For 13 aluminium-doped crystals, the change in volume per atom, distance to the site's neighbours and substitution energy were calculated with PET-OMat-S+D3(BJ), using UPET, and the results are collected in the table.

```
crystal    crystal structure                      defect  change in volume (%)  mean distance to neighbours (Å)  substitution energy (eV)
PtSn2Se6               P-3m1  Al-doped, cell of 36 atoms                  -1.5                             2.60                     -0.77
Mg2HfGeO6                 R3  Al-doped, cell of 40 atoms                  -1.3                             1.95                      3.22
Ga6SbAs5                  R3  Al-doped, cell of 24 atoms                  -0.1                             2.49                     -0.23
Ga4TeSeS2               P3m1  Al-doped, cell of 32 atoms                  -0.1                             2.37                     -0.48
GaInSe2                 P3m1  Al-doped, cell of 32 atoms                  -0.1                             2.52                     -0.23
HfTiPb2O6               P4mm  Al-doped, cell of 40 atoms                   0.1                             1.82                     -1.38
Si3Ge3N8                 P-6  Al-doped, cell of 28 atoms                   0.2                             1.84                     -1.46
ZnCd2S3                 P3m1  Al-doped, cell of 24 atoms                   0.4                             2.32                      0.04
SrSi2                 P4_332  Al-doped, cell of 24 atoms                   1.0                             2.43                      0.24
Li2SiO3               Cmc2_1  Al-doped, cell of 36 atoms                   1.1                             1.76                      2.28
Si3N4                 P6_3/m  Al-doped, cell of 28 atoms                   1.7                             1.83                      1.08
SiGe3O8                   C2  Al-doped, cell of 24 atoms                   2.9                             1.76                     -1.05
Na2CO3                  C2/m  Al-doped, cell of 48 atoms                   4.2                             1.68                      0.57
```

In the change in volume per atom column, the top value is found for Al-doped Na2CO3 and the bottom value for Al-doped PtSn2Se6, 4.2 % and -1.5 % respectively. In most pairs of crystals, the one with the larger distance to the site's neighbours has the smaller change in volume per atom. Al-doped SrSi2 and Al-doped Mg2HfGeO6 go against this tendency: Al-doped SrSi2 has the larger distance to the site's neighbours (2.43 Å against 1.95 Å), yet its change in volume per atom is larger, 1.0 % against -1.3 %.

In these calculations the defects carry no charge. The energies assume that atoms are exchanged with the pure elements.